# Worked example: ionisation energy, electron affinity and band gap of films with (11-20) faces

The table below lists the ionisation energy, electron affinity and band gap of 6 films with (11-20) faces. All values were calculated with HSE06@PBE in GPAW 26.7.0. Before these calculations, the crystal structures had been relaxed with PBEsol.

| crystal | crystal structure | film | ionisation energy (eV) | electron affinity (eV) | band gap (eV) |
|---|---|---|---|---|---|
| KLuF4(11-20) | R-3m | 3.9 Å | 9.89 | 1.1 | 8.8 |
| LiTaO3(11-20) | R3c | 10.3 Å | 8.01 | 2.7 | 5.3 |
| MgZn3Se2S2(11-20) | P3m1 | 7.8 Å | 6.66 | 3.2 | 3.5 |
| ZnHgSeS(11-20) | R3m | 4.1 Å | 6.35 | 3.7 | 2.7 |
| Al2AsP(11-20) | R3m | 17.8 Å | 5.88 | 4.2 | 1.7 |
| GaAlAs2(11-20) | R3m | 16.1 Å | 5.48 | 3.9 | 1.5 |

When the crystals are compared in pairs, the one with the larger electron affinity usually has the smaller band gap. Not all crystals follow the trend, as Al2AsP(11-20) and GaAlAs2(11-20) show. The electron affinity is larger for Al2AsP(11-20) (4.2 eV versus 3.9 eV), but the band gap of Al2AsP(11-20), 1.7 eV, is larger than that of GaAlAs2(11-20), 1.5 eV. The electron affinity ranges from 1.1 eV for KLuF4(11-20) to 4.2 eV for Al2AsP(11-20).